For this table I ran SevenNet with SevenNet-0+D3(BJ) on 12 crystals that contain magnesium and took their mean nearest-neighbour distance, density and formation energy from the output. Unlike the other columns, the mean atomic mass needs no calculation. The formula determines it.

```
crystal	structure	mean atomic mass (u)	mean nearest-neighbour distance (Å)	density (g/cm³)	formation energy (eV/atom)
MgAl2H8	P-3m1	8	1.640	1.1	-0.0569
Mg2SiO4	P-3m1	20	1.775	3.2	-2.8774
Mg2ZnO3	Immm	27	2.101	4.7	-2.3854
Mg3Zn2O5	Immm	28	2.104	4.9	-2.2846
MgSc2ZrO6	P4/mmm	30	2.136	4.0	-2.6235
MgCl2	CdI2 type	32	2.503	2.3	-2.0468
MgAlInO4	Imma	33	1.988	4.8	-2.4683
MgZn5O6	C2	37	1.983	5.1	-1.6831
MgSnO3	R-3	38	2.052	5.5	-2.2345
CaMgCd2Cl8	P2_1/m	48	2.610	3.2	-1.7774
MgZnTe2	Pmn2_1	86	2.681	4.7	-0.6013
MgHg3Se4	Pm	118	2.624	6.8	-0.4224
```

As far as I can see, mean atomic mass and mean nearest-neighbour distance tend to rise together here. I'd point out MgZn5O6 and Mg3Zn2O5 as a counterexample. MgZn5O6 has a mean atomic mass of 37 u and Mg3Zn2O5 one of 28 u, while their mean nearest-neighbour distances are 1.983 Å and 2.104 Å, so the mean nearest-neighbour distance of MgZn5O6 is smaller. The spread in mean nearest-neighbour distance is set by MgZnTe2, at 2.681 Å, and MgAl2H8, at 1.640 Å.